The table covers 8 crystals of space group Immm that contain nickel. Each row gives the formation energy, degree of spin polarisation near the Fermi level and net spin moment per atom as calculated with PBEsol in GPAW.

```
crystal   formation energy (eV/atom)  degree of spin polarisation (%)  net moment per atom (μB)
Fe3Ni2                        0.0209                            32.19                     1.744
Fe2NiCu2                      0.1027                            46.47                     1.103
BaY2NiO5                     -2.7733                            58.21                     0.128
Co2NiCu2                      0.0972                            59.28                     0.685
Co2Ni2Cu                      0.0419                            71.34                     0.870
Co4Ni                         0.0120                            71.66                     1.413
Ni3Pd2                        0.0502                            78.15                     0.545
Ni2Pd                         0.0470                            80.74                     0.560
```

For this set, knowing the degree of spin polarisation near the Fermi level tells you little about the formation energy. The extremes of the formation energy are Fe2NiCu2 at 0.1027 eV/atom and BaY2NiO5 at -2.7733 eV/atom. A close match in degree of spin polarisation near the Fermi level does not mean a close formation energy. BaY2NiO5 and Co2NiCu2 have 58.21 % and 59.28 %, but -2.7733 eV/atom and 0.0972 eV/atom.